Calculated maximum shift of a host atom, defect formation energy, maximum atomic spin moment and gap between filled and empty levels of fluorine vacancies

We list below the maximum shift of a host atom, defect formation energy, maximum atomic spin moment and gap between filled and empty levels of 10 fluorine vacancies. None of these numbers is measured: all come from PBEsol calculations run in GPAW 26.7.0.

| crystal | crystal structure | defect | max. shift of a host atom (Å) | defect formation energy (eV) | max. spin moment of an atom (μB) | gap between filled and empty levels (eV) |
|---|---|---|---|---|---|---|
| AlF3 | Cmcm | F vacancy (site 1 of 4), cell of 23 atoms | 0.1 | 6.767 | 0.10 | 1.2 |
| Sr3CaHF7 | Amm2 | F vacancy (site 2 of 5), cell of 23 atoms | 0.1 | 6.562 | 0.03 | 0.9 |
| LuYF6 | P2/m | F vacancy (next to 3 F, 2 Lu and 1 Y), cell of 31 atoms | 0.3 | 6.408 | 0.10 | 0.8 |
| Mg3NiF8 | P2/m | F vacancy (site 1 of 4), cell of 23 atoms | 0.4 | 6.309 | 1.41 | 0.0 |
| BaIF | P4/nmm | F vacancy, cell of 23 atoms | 0.1 | 6.096 | 0.03 | 0.6 |
| K2GeF6 | P-3m1 | F vacancy, cell of 26 atoms | 0.2 | 4.906 | 0.23 | 0.8 |
| Mn3NiF8 | P2/m | F vacancy (site 3 of 4), cell of 23 atoms | 0.3 | 4.779 | 4.41 | 0.1 |
| MnNiF4 | Cmmm | F vacancy (next to 2 Mn and 1 Ni), cell of 23 atoms | 0.3 | 4.596 | 4.36 | 0.2 |
| CoF2 | P4_2/mnm | F vacancy, cell of 23 atoms | 0.1 | 4.407 | 2.62 | 0.1 |
| Cs2MnF6 | Fm-3m | F vacancy, cell of 35 atoms | 0.2 | 3.334 | 3.49 | 1.0 |

In most of the table, the defect formation energy falls as the maximum atomic spin moment rises, so that a larger maximum atomic spin moment tends to come with a lower defect formation energy. One exception: the F vacancy in AlF3 has a larger maximum atomic spin moment than the F vacancy in BaIF (0.10 μB against 0.03 μB), while its defect formation energy is higher (6.767 eV against 6.096 eV). Of all the crystals in the table, the F vacancy in AlF3 has the highest defect formation energy, 6.767 eV, and the F vacancy in Cs2MnF6 the lowest, 3.334 eV.

Defect energies are for atoms exchanged with the pure elements, and the defects are neutral.